### Mean nearest-neighbour distance and formation energy: results for crystals that contain zinc

This table covers 16 crystals that contain zinc. Listed are mean nearest-neighbour distance and formation energy, calculated at the r2SCAN level with VASP 6.6.1. Calculations like these say nothing about whether every crystal here can be made, and some are known only on paper.

```
crystal               mean nearest-neighbour distance (Å)  formation energy (eV/atom)
V2Zn2O7 (C2/m)                                       1.77                       -2.25
SrZnO2 (R-3m)                                        1.95                       -2.20
ZnGe2O5 (P-1)                                        1.82                       -1.78
MgZn6CdO8 (Pm)                                       1.98                       -1.74
ZnO (P6_3mc)                                         1.98                       -1.66
ZnBeS2 (I-42d)                                       2.17                       -1.09
ZnCd2O3 (C2/m)                                       2.10                       -1.08
Mg2Zn3CdTe2Se4 (Cm)                                  2.54                       -0.92
Mg4ZnCdTe6 (Cm)                                      2.75                       -0.88
HfZnCu2Se4 (I-4)                                     2.44                       -0.76
ZnCu2SiS4 (I-4)                                      2.21                       -0.69
HgZnTe2 (Cm)                                         2.69                       -0.37
ZrZn2 (cubic Laves)                                  2.75                       -0.32
ZnCdSn6Te8 (I4/mmm)                                  3.05                       -0.26
Zn4SiPb3As8 (C2)                                     2.46                       -0.14
Zn2SnPbSb2As2 (Ama2)                                 2.57                       -0.10
```

The highest formation energy in the table belongs to Zn2SnPbSb2As2 at -0.10 eV/atom, the lowest to V2Zn2O7 at -2.25 eV/atom. Formation energy generally follows mean nearest-neighbour distance: crystals whose mean nearest-neighbour distance is larger mostly have a higher formation energy.

Mg4ZnCdTe6 and Zn4SiPb3As8 run against this tendency. Mg4ZnCdTe6 has the larger mean nearest-neighbour distance, 2.75 Å against 2.46 Å, yet its formation energy is lower: -0.88 eV/atom against -0.14 eV/atom. Averaged over the 6 crystals that contain oxygen, formation energy is -1.79 eV/atom. Over the other crystals it is -0.55 eV/atom.